A table of crystals that contain zirconium with their minimum optical phonon frequency and mean nearest-neighbour distance

In this exercise we examine 6 crystals that contain zirconium. The table reports their minimum optical phonon frequency and mean nearest-neighbour distance, each calculated with rev-vdW-DF2 as implemented in Quantum ESPRESSO 7.5.

```
crystal,structure,min. optical phonon at Γ (cm⁻¹),mean nearest-neighbour distance (Å)
ZrMoSe4,P-6m2,20.06,2.624
ZrTe2,CdI2 type,99.85,2.905
ZrSe2,fluorite,119.63,2.843
ZrS2,fluorite,149.67,2.700
ZrS2,CdI2 type,152.48,2.566
ZrO2,fluorite,240.10,2.207
```

The highest minimum optical phonon frequency in the table belongs to ZrO2 (240.10 cm⁻¹), the lowest to ZrMoSe4 (20.06 cm⁻¹). On the whole, crystals with a higher minimum optical phonon frequency have a smaller mean nearest-neighbour distance. One exception is ZrSe2. Its minimum optical phonon frequency of 119.63 cm⁻¹ exceeds the 20.06 cm⁻¹ of ZrMoSe4, while its mean nearest-neighbour distance, at 2.843 Å, is larger than that of ZrMoSe4, at 2.624 Å. The series ZrO2 240.10 cm⁻¹, ZrS2 (fluorite) 149.67 cm⁻¹, ZrSe2 119.63 cm⁻¹ differs only in one element, taken from successive rows of the same group. Along it, the minimum optical phonon frequency decreases throughout.